### Computed outward shift of the neighbours and maximum shift of a host atom for point defects in crystals that contain indium

Listed below are 8 point defects in crystals that contain indium together with their outward shift of the neighbours and maximum shift of a host atom. These quantities were computed at the GFN1-xTB level, and tblite was used for all calculations.

| crystal | crystal structure | defect | mean outward shift of neighbours (Å) | max. shift of a host atom (Å) |
|---|---|---|---|---|
| AlGa2In2P5 | Cm | P vacancy (next to 2 Ga and 2 In), cell of 29 atoms | -0.1 | 0.5 |
| In3AsP2 | P3m1 | In vacancy (next to 3 As and 1 P), cell of 23 atoms | -0.3 | 0.3 |
| In4As3P | R3m | P vacancy, cell of 31 atoms | -0.4 | 1.0 |
| AlInP2 | R3m | In-on-Al antisite, cell of 28 atoms | 0.2 | 0.2 |
| In8As5P3 | Pm | As vacancy (site 2 of 5), cell of 31 atoms | -0.5 | 0.7 |
| AlGaInP3 | P3m1 | P-on-Ga antisite, cell of 24 atoms | -0.1 | 0.3 |
| In2AsP | P-4m2 | In-on-P antisite, cell of 32 atoms | 0.2 | 0.3 |
| InAs | zinc blende | As-on-In antisite, cell of 32 atoms | -0.1 | 0.1 |

A tendency for the maximum shift of a host atom to be smaller in crystals whose outward shift of the neighbours is larger can be seen in the table. Contrary to this tendency, the In-on-P antisite in In2AsP has a larger outward shift of the neighbours than the As-on-In antisite in InAs (0.2 Å against -0.1 Å), while its maximum shift of a host atom is larger (0.3 Å against 0.1 Å).

A further exception is found for the P vacancy in AlGa2In2P5 and the In vacancy in In3AsP2. Although the outward shift of the neighbours of the P vacancy in AlGa2In2P5 is larger (-0.1 Å against -0.3 Å), its maximum shift of a host atom is larger (0.5 Å against 0.3 Å). The maximum shift of a host atom ranges from 0.1 Å for the As-on-In antisite in InAs to 1.0 Å for the P vacancy in In4As3P.